The table below lists the formation energy, effective electron mass and band gap of 8 crystals of three elements, all calculated with r2SCAN in GPAW 26.7.0.

| crystal | structure | formation energy (eV/atom) | electron mass (mₑ) | band gap (eV) |
|---|---|---|---|---|
| Si3Ge2Sn | Imm2 | 0.0820 | 0.16 | 0.3 |
| LiAlSn | half-Heusler | -0.2347 | 0.29 | 0.4 |
| Li12Bi3Sb | Pm-3m | -0.6477 | 0.33 | 0.8 |
| NaGaSe2 | R-3m | -0.8846 | 0.34 | 0.9 |
| WTeO6 | Cmmm | -1.6391 | 0.38 | 1.7 |
| ScIn2N3 | Cmc2_1 | -0.6898 | 0.36 | 1.9 |
| ZnSiCl6 | P3 | -1.1036 | 1.41 | 2.2 |
| TiSiO4 | P321 | -3.0227 | 2.43 | 4.2 |

Crystals with a larger band gap tend to have a larger effective electron mass as well. One deviation concerns ScIn2N3 and WTeO6, where the band gap is larger for ScIn2N3 (1.9 eV, compared with 1.7 eV for WTeO6) but the effective electron mass of ScIn2N3 (0.36 mₑ) is smaller than that of WTeO6 (0.38 mₑ). Among these crystals, TiSiO4 has the largest band gap, 4.2 eV, and Si3Ge2Sn the smallest band gap, 0.3 eV.